We calculated band gap, density and mean nearest-neighbour distance for 13 crystals of three elements with r2SCAN+rVV10, using the unnamed plane-wave code, and put the results in the table below. The mean atomic mass is fixed by the formula alone and isn't an output of the calculations.

| crystal | structure | band gap (eV) | density (g/cm³) | mean nearest-neighbour distance (Å) | mean atomic mass (u) |
|---|---|---|---|---|---|
| CrReS6 | P4/m | 0.00 | 4.660 | 2.156 | 53.82 |
| Al3Ni4Ge | Im-3m | 0.00 | 6.882 | 2.478 | 48.54 |
| CdPbSe2 | P-6m2 | 0.00 | 5.741 | 2.695 | 119.39 |
| TaCrC2 | P4/mmm | 0.00 | 10.362 | 2.161 | 64.24 |
| Hf2TiSe6 | P-3m1 | 0.22 | 6.697 | 2.632 | 97.63 |
| Sn3TeSe5 | R3 | 0.58 | 5.902 | 2.733 | 97.62 |
| W3Te5Se | Cm | 1.03 | 9.311 | 2.639 | 140.94 |
| MgZn3O4 | P3m1 | 1.64 | 5.041 | 1.965 | 35.56 |
| SrPb3O4 | I4mm | 2.23 | 8.377 | 2.322 | 96.65 |
| Ta3VO10 | Amm2 | 2.36 | 5.565 | 1.812 | 53.84 |
| Ca2SnO4 | Pbam | 3.51 | 4.836 | 2.149 | 37.55 |
| LaIO | P4/nmm | 3.73 | 5.941 | 2.754 | 93.94 |
| PbSO4 | Pmn2_1 | 4.68 | 5.792 | 1.632 | 50.54 |

There's a general trend here: the larger the mean nearest-neighbour distance, the higher the mean atomic mass, more or less. Al3Ni4Ge and Ta3VO10 don't follow the trend. The mean nearest-neighbour distance of Al3Ni4Ge is 2.478 Å, that of Ta3VO10 1.812 Å, yet Al3Ni4Ge has the lower mean atomic mass: 48.54 u against 53.84 u. If you only looked at mean nearest-neighbour distance, you'd call Hf2TiSe6 (2.632 Å) and W3Te5Se (2.639 Å) alike. Their mean atomic mass of 97.63 u and 140.94 u says otherwise.